Computed substitution energy and density of states near the Fermi level for point defects in crystals that contain strontium

For each of 17 point defects in crystals that contain strontium, the table shows the substitution energy and density of states near the Fermi level. These are calculated values (r2SCAN, the unnamed code).

```
crystal	crystal structure	defect	substitution energy (eV)	DOS within 0.4 eV of the Fermi level (states/eV per atom)
SrZn2Sb2	P-3m1	Se-doped, cell of 30 atoms	-0.53	0.1
Sr2TiFeO6	Fm-3m	Ca-doped, cell of 40 atoms	0.33	0.2
Sr2Cu3O5	Cmmm	Li-doped, cell of 40 atoms	-1.95	0.2
Ba2SrSi6	P-1	Rb-doped, cell of 36 atoms	1.55	0.2
Sr3LaSi8	R32	Ga-doped, cell of 24 atoms	-0.39	0.3
BaSrSi4	P-3m1	In-doped, cell of 24 atoms	0.24	0.3
SrAl2GaSi	P-3m1	In-doped, cell of 40 atoms	0.37	0.3
SrCu2O3	Cmmm	Ag-doped, cell of 36 atoms	1.39	0.3
Sr3MnN3	P6_3/m	B-doped, cell of 28 atoms	3.03	0.3
SrPd2As2	P4/mmm	Pt-doped, cell of 30 atoms	0.17	0.4
SrPt2Si	P6_222	Ca-doped, cell of 36 atoms	-0.03	0.4
SrPt3P	P4/nmm	Pd-doped, cell of 30 atoms	0.00	0.4
SrGa2Au2	Cmme	Al-doped, cell of 30 atoms	-0.18	0.4
SrNb3O6	R3m	Ba-doped, cell of 70 atoms	0.15	0.4
Sr2RuO4	I4/mmm	N-doped, cell of 35 atoms	4.19	0.5
SrNi2Ge	P6_3/mmc	Cu-doped, cell of 32 atoms	0.21	0.6
SrHg	CsCl type	Ga-doped, cell of 32 atoms	0.33	0.6
```

Of all entries, N-doped Sr2RuO4 has the highest substitution energy (4.19 eV) and Li-doped Sr2Cu3O5 the lowest substitution energy (-1.95 eV). Knowing the density of states near the Fermi level of a crystal in this table says little about its substitution energy. The defects are neutral. Their energies are for atoms exchanged with the pure elements.